Calculated bulk modulus, band gap and mean nearest-neighbour distance of crystals of space group P-6m2

The table below lists the bulk modulus, band gap and mean nearest-neighbour distance of 8 crystals of space group P-6m2, as calculated with rev-vdW-DF2 in VASP.

```json
[
  {"crystal": "TiSiC2", "bulk modulus (GPa)": 163, "band gap (eV)": 0.00, "mean nearest-neighbour distance (Å)": 1.9167},
  {"crystal": "HfSiC2", "bulk modulus (GPa)": 153, "band gap (eV)": 0.00, "mean nearest-neighbour distance (Å)": 2.0220},
  {"crystal": "ZrSiC2", "bulk modulus (GPa)": 143, "band gap (eV)": 0.00, "mean nearest-neighbour distance (Å)": 2.0272},
  {"crystal": "B4PN3", "bulk modulus (GPa)": 108, "band gap (eV)": 0.21, "mean nearest-neighbour distance (Å)": 1.5752},
  {"crystal": "WMoO4", "bulk modulus (GPa)": 105, "band gap (eV)": 0.43, "mean nearest-neighbour distance (Å)": 2.0437},
  {"crystal": "WMoS4", "bulk modulus (GPa)": 59, "band gap (eV)": 0.88, "mean nearest-neighbour distance (Å)": 2.4128},
  {"crystal": "TaCrS4", "bulk modulus (GPa)": 55, "band gap (eV)": 0.00, "mean nearest-neighbour distance (Å)": 2.3897},
  {"crystal": "AlInTe2", "bulk modulus (GPa)": 23, "band gap (eV)": 0.53, "mean nearest-neighbour distance (Å)": 2.7330}
]
```

Comparing the columns shows that a smaller mean nearest-neighbour distance mostly accompanies a higher bulk modulus, even if the pattern has exceptions. One exception is HfSiC2 compared with B4PN3. Although the bulk modulus of HfSiC2 is higher, at 153 GPa against 108 GPa, its mean nearest-neighbour distance of 2.0220 Å is larger than the 1.5752 Å of B4PN3. The highest bulk modulus in this set belongs to TiSiC2 (163 GPa), and the lowest bulk modulus belongs to AlInTe2 (23 GPa).